The table below lists extinction coefficient at 589 nm and extinction coefficient at 193 nm for 9 crystals that contain cadmium, calculated with r2SCAN (shifted to the HSE06 gap) in VASP. The mean atomic mass needs no calculation, since it follows from the formula of each crystal.

```
crystal	structure	mean atomic mass (u)	extinction coefficient at 589 nm	extinction coefficient at 193 nm
ZnGa2In2CdO8	Pm	48.20	0.00	0.4
CdCu2SiSe4	I-42m	72.93	0.22	1.8
Zn3Cd2TeS4	R3m	67.68	0.04	1.9
CdSnP2	P-4m2	73.27	0.70	2.6
GaCd2AgO4	I-4	58.30	0.51	0.6
CdSiP2	P-4m2	50.61	0.20	2.8
CdCu2GeSe4	I-42m	78.50	0.92	1.7
CdCN2	R-3m	38.11	0.00	1.2
CdSiAs2	I-42d	72.58	0.17	2.6
```

A pair close in mean atomic mass but not in extinction coefficient at 589 nm is CdSnP2 and CdSiAs2: mean atomic mass 73.27 u and 72.58 u, extinction coefficient at 589 nm 0.70 and 0.17. There is a tendency for mean atomic mass and extinction coefficient at 589 nm to go up together, with some exceptions. Compare Zn3Cd2TeS4 and CdSiP2: mean atomic mass 67.68 u and 50.61 u, extinction coefficient at 589 nm 0.04 and 0.20. Here the crystal with the higher mean atomic mass has the lower extinction coefficient at 589 nm, against the trend.